Below are the calculated volume per atom and formation energy of 9 crystals of two elements. The calculations used PET-MAD-S 1.6 as implemented in UPET. The mean atomic mass is not a result of the calculations, but follows directly from the chemical formula.

| crystal | mean atomic mass (u) | volume per atom (Å³) | formation energy (eV/atom) |
|---|---|---|---|
| ZnAg3 (Cu3Au type) | 97.25 | 16.5 | -0.014 |
| Nb2W3 (Fmmm) | 147.47 | 16.7 | -0.037 |
| Ag3Au (P6_3/mmc) | 130.15 | 17.6 | -0.037 |
| TaMo2 (P-3m1) | 124.28 | 16.4 | -0.102 |
| TiGe (R-3m) | 60.25 | 16.4 | -0.334 |
| CdTe (P6_3/mmc) | 120.00 | 33.8 | -0.450 |
| LaAu3 (P6_3/mmc) | 182.45 | 22.6 | -0.695 |
| Al3Pd2 (P-3m1) | 58.76 | 15.9 | -0.789 |
| NbP (I4_1md) | 61.94 | 16.0 | -1.107 |

The volume per atom ranges from 15.9 Å³ for Al3Pd2 to 33.8 Å³ for CdTe. As a rule, though not without exceptions, the volume per atom is larger for crystals whose mean atomic mass is higher. The tendency does not hold for Nb2W3 and CdTe. Although the mean atomic mass of Nb2W3 is higher (147.47 u compared with 120.00 u), its volume per atom of 16.7 Å³ is smaller than the 33.8 Å³ of CdTe.